## A table of transverse speed of sound and Young's modulus for crystals of 5 elements

The table below collects the transverse speed of sound and Young's modulus for 17 crystals of 5 elements, computed with PBEsol in VASP. Mean atomic mass is different: there is no calculation behind it, just the chemical formula.

\begin{tabular}{lrrrr}
\hline
crystal & structure & mean atomic mass (u) & transverse speed of sound (km/s) & Young's modulus (GPa) \\
\hline
Ga2CuPSeS & C222\_1 & 57 & 2.837 & 99.8 \\
Rb4KNaAu2O2 & P4/mmm & 83 & 1.580 & 29.2 \\
YScAlInN4 & P2/m & 41 & 4.327 & 281.7 \\
Na2ZnSnSe3S & Cm & 62 & 1.620 & 29.7 \\
Cs2CdSeSO6 & R3m & 53 & 1.930 & 47.6 \\
MgTiAlInN4 & P3m1 & 34 & 3.644 & 165.5 \\
AlGaIn2Bi2As2 & Pmm2 & 112 & 1.882 & 57.4 \\
Hf2Nb2PC2N & I4/mmm & 76 & 3.853 & 370.2 \\
CsLiTaNbO6 & R3m & 51 & 2.161 & 81.3 \\
KNaTaNbO6 & Pmmm & 43 & 4.491 & 291.0 \\
AlCdAgHgTe4 & I-4 & 120 & 1.589 & 42.1 \\
Ba2SrAl3Si3H3 & R3 & 44 & 3.342 & 99.3 \\
KNaAlGaTe4 & I222 & 84 & 1.681 & 33.5 \\
Al2GaBP2N2 & Pm & 28 & 4.555 & 187.2 \\
Sr3Ga3Si2GeH3 & R3 & 50 & 3.111 & 104.5 \\
Al3Ga3Sb2As3P & P31m & 66 & 2.873 & 94.4 \\
Cs2InAgBr2Cl4 & I4/mmm & 79 & 1.614 & 30.9 \\
\hline
\end{tabular}

There's a trend here: go to a higher transverse speed of sound and the Young's modulus tends to be higher too. Take Al2GaBP2N2 and Hf2Nb2PC2N, though. The transverse speed of sound of Al2GaBP2N2 is higher, 4.555 km/s to 3.853 km/s, but its Young's modulus, at 187.2 GPa, is lower than the 370.2 GPa of Hf2Nb2PC2N.